### Calculated band gaps of crystals that contain silicon

The table lists the band gaps of 6 crystals that contain silicon, calculated with HSE06@PBE in GPAW. Relaxation of the crystal structures had been done with PBE before the present calculations. The column of mean atomic mass follows from the chemical formula and was not calculated.

| crystal | structure | band gap (eV) | mean atomic mass (u) |
|---|---|---|---|
| Li2Be2SiS | P4mm | 1.063 | 15.3 |
| Zn3SiO5 | P4/nmm | 3.435 | 33.8 |
| Y2Si3As4O3 | P-42_1m | 1.536 | 50.8 |
| SiGeN2O | Cc | 5.180 | 28.9 |
| HfSiO4 | F-43m | 6.376 | 45.1 |
| SiGe2SnO8 | Cmm2 | 3.202 | 35.0 |

In this table, the band gap and the mean atomic mass are not related in any clear way.